Ionisation energy, band gap and electron affinity of films that contain oxygen from calculation

Using SIESTA with PBEsol, we calculated the ionisation energy, band gap and electron affinity of 7 films that contain oxygen, and the results are collected in the table. Relaxation of the structures had been done with HSE06 ahead of these runs.

| crystal | crystal structure | film | ionisation energy (eV) | band gap (eV) | electron affinity (eV) |
|---|---|---|---|---|---|
| LaNbO4(101) | I4_1/a | 4.9 Å | 6.50 | 4.422 | 2.1 |
| TiZnO3(10-11) | R-3 | 8.4 Å | 6.66 | 2.929 | 3.7 |
| Sr3Al2O6(101) | I4/mmm | 11.0 Å | 4.28 | 2.324 | 2.0 |
| SrSnO3(001) | Pnma | 11.4 Å | 5.68 | 1.295 | 4.4 |
| LaZnPO(100) | P4/nmm | 12.0 Å | 3.75 | 1.168 | 2.6 |
| BaY2NiO5(100) | Immm | 3.7 Å | 3.45 | 1.118 | 2.3 |
| AlWO4(110) | C2/m | 14.5 Å | 5.35 | 0.757 | 4.6 |

Sorting by band gap shows a tendency: the larger the band gap, the higher the ionisation energy, with some departures. Consider LaZnPO(100) and AlWO4(110). Although the band gap of LaZnPO(100) is larger (1.168 eV against 0.757 eV), its ionisation energy is lower: 3.75 eV against 5.35 eV. Values of band gap range from 0.757 eV for AlWO4(110) up to 4.422 eV for LaNbO4(101).